### Density, band gap and formation energy of crystals of space group Pc that contain nitrogen

I ran PBEsol calculations in VASP 6.6.1 for 8 crystals of space group Pc that contain nitrogen. The table gives the resulting density, band gap and formation energy for each of them.

```
crystal,density (g/cm³),band gap (eV),formation energy (eV/atom)
ZnCd2WN4,7.829,1.45,-0.1362
Nb4SbAsN2,8.118,0.00,-0.6636
ScGaInN3,5.511,1.26,-0.7318
Li2GeSnN2O2,4.600,2.23,-1.1401
ZrHf2BCN,10.707,0.00,-1.2064
Ti3MoN2,6.111,0.00,-1.2375
Zr2TaNbC2N2,9.202,0.00,-1.2384
ZrWN2O2,8.520,0.84,-1.8330
```

On the whole, density falls as band gap rises in this table, though not in every case. Compare ZrWN2O2 with Ti3MoN2: with band gap values of 0.84 eV and 0.00 eV, the band gap of ZrWN2O2 is larger. Its density, however, is higher, at 8.520 g/cm³ against 6.111 g/cm³.